**Effective hole mass and lattice parameter a of crystals of space group I-42m that contain sulfur**

The table below contains 14 crystals of space group I-42m that contain sulfur. For each of them it gives the effective hole mass and lattice parameter a, which were calculated with PBEsol using VASP 6.6.1.

| crystal | hole mass (mₑ) | a (Å) |
|---|---|---|
| Li4TiS4 | 1.668 | 5.8298 |
| K2CdSiS4 | 1.473 | 5.5228 |
| Na2SrGeS4 | 1.233 | 7.1536 |
| Mg2GaCuS4 | 0.783 | 5.4568 |
| SrLi2SnS4 | 0.776 | 6.6525 |
| LiMg2GaS4 | 0.701 | 5.6298 |
| MnAg2GeS4 | 0.667 | 6.9478 |
| Mg4TeSe2S | 0.594 | 6.0035 |
| HfMnCu2S4 | 0.583 | 5.4047 |
| Mg2InAgS4 | 0.521 | 5.7583 |
| Zn2GaAgS4 | 0.444 | 5.4949 |
| MgZn3S4 | 0.423 | 5.4335 |
| Zr3HfS8 | 0.404 | 6.1711 |
| ZrHf3S8 | 0.395 | 6.1354 |

The largest effective hole mass in the table belongs to Li4TiS4, at 1.668 mₑ. The smallest belongs to ZrHf3S8, at 0.395 mₑ. The lattice parameter a does not follow the effective hole mass in any clear way here. The effective hole mass hardly separates Mg2GaCuS4 (0.783 mₑ) from SrLi2SnS4 (0.776 mₑ), whereas the lattice parameter a does: 5.4568 Å for Mg2GaCuS4 and 6.6525 Å for SrLi2SnS4. Among the crystals, 3 contain hafnium. Their mean effective hole mass is 0.461 mₑ, compared with 0.844 mₑ for the others.